# Density of states near the Fermi level, distance to the site's neighbours and change in volume per atom of point defects in crystals that contain selenium

The table below lists the density of states near the Fermi level, distance to the site's neighbours and change in volume per atom of 7 point defects in crystals that contain selenium, all calculated with r2SCAN+D3(BJ) in the unnamed code.

| crystal | crystal structure | defect | DOS within 0.4 eV of the Fermi level (states/eV per atom) | mean distance to neighbours (Å) | change in volume (%) |
|---|---|---|---|---|---|
| TiSe2 | CdI2 type | 25% Hf | 0.24 | 2.632 | 4.2 |
| TiNbSe | P4/nmm | Te-doped, cell of 24 atoms | 0.60 | 2.803 | 2.3 |
| GeSeS | P-3m1 | 12.5% In | 0.19 | 2.648 | 1.8 |
| Pt5Te2Se8 | P3m1 | I-doped, cell of 60 atoms | 0.32 | 2.731 | 1.4 |
| TaSe2 | P6_3/mmc | 6.25% V | 0.42 | 2.565 | 0.0 |
| Hf2TiTaSe8 | C2/m | P-doped, cell of 36 atoms | 0.32 | 2.476 | -0.2 |
| PtSe2 | CdI2 type | Be-doped, cell of 27 atoms | 0.23 | 2.439 | -3.9 |

On the whole, change in volume per atom and distance to the site's neighbours go together here: where the change in volume per atom is larger, the distance to the site's neighbours is usually larger too. Exceptions exist. Take TiSe2 with 25% Hf: its change in volume per atom, 4.2 %, is larger than that of I-doped Pt5Te2Se8, 1.4 %. Yet its distance to the site's neighbours, 2.632 Å, is smaller than that of I-doped Pt5Te2Se8, 2.731 Å.